# Comparing minimum direct gaps across crystals of space group Cmmm

The following table covers 8 crystals of space group Cmmm. It shows their calculated minimum direct gaps, obtained with r2SCAN in Quantum ESPRESSO 7.5. Before these calculations, each structure had been relaxed with PBE. Keep in mind that the mean atomic mass is fixed by the formula. It is not an outcome of the calculations.

| crystal | minimum direct gap (eV) | mean atomic mass (u) |
|---|---|---|
| Ca3MgF8 | 7.247 | 24.71 |
| Mg3ZnO4 | 3.959 | 25.29 |
| MgZnF4 | 5.841 | 27.61 |
| ZrTiO4 | 2.706 | 33.85 |
| MgZnCl4 | 3.984 | 38.58 |
| YNbO4 | 2.831 | 40.97 |
| HfTiS4 | 0.235 | 59.10 |
| MgZnBr4 | 2.754 | 68.22 |

Of all the crystals here, Ca3MgF8 has the largest minimum direct gap, with 7.247 eV. The smallest minimum direct gap is found for HfTiS4, with 0.235 eV. For most crystals here, the mean atomic mass and the minimum direct gap change in opposite directions. A higher mean atomic mass usually comes with a smaller minimum direct gap. Not every pair fits. Compare YNbO4 (mean atomic mass 40.97 u, minimum direct gap 2.831 eV) with ZrTiO4 (mean atomic mass 33.85 u, minimum direct gap 2.706 eV). The mean atomic mass is higher for YNbO4, and yet the minimum direct gap is larger. The 5 crystals that contain magnesium have a mean minimum direct gap of 4.757 eV. For the rest, the mean is 1.924 eV.